**Mean nearest-neighbour distance, Grüneisen parameter and entropy at 298 K of crystals that contain yttrium**

For 14 crystals that contain yttrium I have computed the mean nearest-neighbour distance, Grüneisen parameter and entropy at 298 K with PET-OMAD-S, using UPET 0.3.1. The results are collected in the table below.

| crystal | mean nearest-neighbour distance (Å) | Grüneisen parameter at 300 K | entropy at 298 K (J/(K·mol of atoms)) |
|---|---|---|---|
| K3LaY2Te6 (C2/m) | 3.176 | 1.426 | 46.1 |
| Y2ZnCu (Heusler) | 3.010 | 1.390 | 43.2 |
| Y4Bi3As (Pm-3m) | 3.063 | 1.741 | 42.8 |
| YPb3S4 (Pm-3m) | 2.900 | 2.362 | 41.9 |
| Y3ScSb4 (Pm-3m) | 3.026 | 1.395 | 39.2 |
| YNiBi (half-Heusler) | 2.767 | 1.753 | 37.8 |
| YZn5 (P6/mmm) | 2.629 | 1.973 | 36.9 |
| YSc3Ni4Bi4 (P-43m) | 2.679 | 1.721 | 35.1 |
| YRh3C (Pm-3m) | 2.230 | 1.965 | 30.0 |
| LaYV2O8 (I-4m2) | 1.823 | 0.416 | 21.2 |
| YVO4 (I4_1/amd) | 1.804 | 0.681 | 19.4 |
| YScSi2O7 (C2) | 1.730 | 0.146 | 16.2 |
| YHf2B6 (R-3m) | 2.059 | 1.408 | 14.9 |
| YZr3B8 (P6/mmm) | 2.058 | 1.318 | 13.1 |

- There is a tendency, though not a strict one, for the mean nearest-neighbour distance to increase with the entropy at 298 K.
- Consider LaYV2O8 and YHf2B6. The entropy at 298 K is 21.2 J/(K·mol of atoms) for LaYV2O8 and 14.9 J/(K·mol of atoms) for YHf2B6, so LaYV2O8 has the higher entropy at 298 K. Its mean nearest-neighbour distance, however, is smaller: 1.823 Å, as against 2.059 Å.
- I find another exception in YVO4 and YZr3B8. With an entropy at 298 K of 19.4 J/(K·mol of atoms), YVO4 exceeds YZr3B8 (13.1 J/(K·mol of atoms)), but the mean nearest-neighbour distance of YVO4, 1.804 Å, is smaller than the 2.058 Å found for YZr3B8.
- Of the crystals in the table, K3LaY2Te6 has the largest mean nearest-neighbour distance, 3.176 Å, and YScSi2O7 the smallest, 1.730 Å.